Values of maximum zone-centre phonon frequency without LO shift, longitudinal speed of sound, transverse speed of sound and mean nearest-neighbour distance for a set of crystals that contain manganese

Below are the maximum zone-centre phonon frequency without LO shift, longitudinal speed of sound, transverse speed of sound and mean nearest-neighbour distance of 15 crystals that contain manganese, all calculated with MACE-MPA-0 in MACE.

| crystal | structure | max. phonon at Γ, no LO shift (cm⁻¹) | longitudinal speed of sound (km/s) | transverse speed of sound (km/s) | mean nearest-neighbour distance (Å) |
|---|---|---|---|---|---|
| Mn2GaAgTe4 | I-42m | 179.3 | 3.29 | 1.6 | 2.73 |
| Mn2In8NiCu | P422 | 186.1 | 3.39 | 1.8 | 2.78 |
| Mn2AlGaIn2 | P4mm | 256.4 | 3.86 | 2.0 | 2.67 |
| MnW | CsCl type | 134.1 | 4.71 | 2.2 | 2.58 |
| MnCoIrGe | F-43m | 229.8 | 4.88 | 2.0 | 2.58 |
| MnFePd2 | Pmmm | 217.8 | 5.08 | 2.6 | 2.69 |
| MnCoNiPd | Pmm2 | 215.9 | 5.40 | 2.9 | 2.52 |
| MnNi6Pt | P4/mmm | 240.0 | 5.49 | 3.0 | 2.53 |
| Mn5Co3NiPt | P4mm | 269.0 | 5.56 | 3.0 | 2.53 |
| MnCdSn2O6 | R3 | 578.2 | 5.63 | 2.7 | 2.10 |
| MnCoNi6 | P4/mmm | 256.4 | 6.17 | 3.4 | 2.49 |
| MnCd2SiO6 | Fm-3m | 752.4 | 6.32 | 3.3 | 1.97 |
| Sr2ScMnO5F | Pmmm | 672.2 | 6.97 | 4.2 | 2.12 |
| TiMn3O6 | R3 | 592.9 | 7.09 | 3.4 | 1.97 |
| MnRuP2 | Pmc2_1 | 366.7 | 7.09 | 4.1 | 2.30 |

In terms of transverse speed of sound, the range runs from 1.6 km/s for Mn2GaAgTe4 up to 4.2 km/s for Sr2ScMnO5F. On the whole, the longitudinal speed of sound rises with the transverse speed of sound in this table. MnNi6Pt doesn't follow this. Its transverse speed of sound is higher than that of MnCdSn2O6 (3.0 km/s against 2.7 km/s), yet its longitudinal speed of sound, 5.49 km/s, is lower than the 5.63 km/s of MnCdSn2O6. The 4 crystals that contain oxygen have a mean transverse speed of sound of 3.4 km/s, and the others one of 2.6 km/s.